In this section we look at 13 crystals that contain iodine, whose maximum zone-centre phonon frequency without LO shift and volume per atom were calculated with PBE+D3(BJ) in Quantum ESPRESSO 7.5 and are given in the table below.

| crystal | structure | max. phonon at Γ, no LO shift (cm⁻¹) | volume per atom (Å³) |
|---|---|---|---|
| BaI2 | CdI2 type | 98.36 | 50.139 |
| BaI2 | Pnma | 108.76 | 41.138 |
| AgI | P4/nmm | 122.68 | 30.086 |
| CdHgI4 | C2/m | 122.83 | 35.947 |
| CdI2 | R-3m | 130.39 | 35.548 |
| HgI2 | P4_2/nmc | 131.16 | 40.030 |
| Cd2I3Cl | R-3m | 174.99 | 33.669 |
| AuI | P4_2/ncm | 199.08 | 31.262 |
| MgIBr | P3m1 | 279.98 | 29.932 |
| Mg2SbI | R3m | 299.94 | 34.914 |
| LaIO | P4/nmm | 448.32 | 25.744 |
| BeIBr | Ima2 | 548.10 | 30.102 |
| AgIO4 | I-42m | 764.20 | 16.174 |

Of the crystals in the table, AgIO4 has the highest maximum zone-centre phonon frequency without LO shift, 764.20 cm⁻¹, and BaI2 (CdI2 type) the lowest, 98.36 cm⁻¹. We can see a general tendency here: where the volume per atom is larger, the maximum zone-centre phonon frequency without LO shift is mostly lower. The tendency does not hold for Mg2SbI and AgI. With a larger volume per atom (34.914 Å³ against 30.086 Å³), Mg2SbI still has a higher maximum zone-centre phonon frequency without LO shift (299.94 cm⁻¹ against 122.68 cm⁻¹). A similar volume per atom does not guarantee a similar maximum zone-centre phonon frequency without LO shift. For MgIBr and BeIBr the volume per atom is 29.932 Å³ and 30.102 Å³, but the maximum zone-centre phonon frequency without LO shift is 279.98 cm⁻¹ and 548.10 cm⁻¹.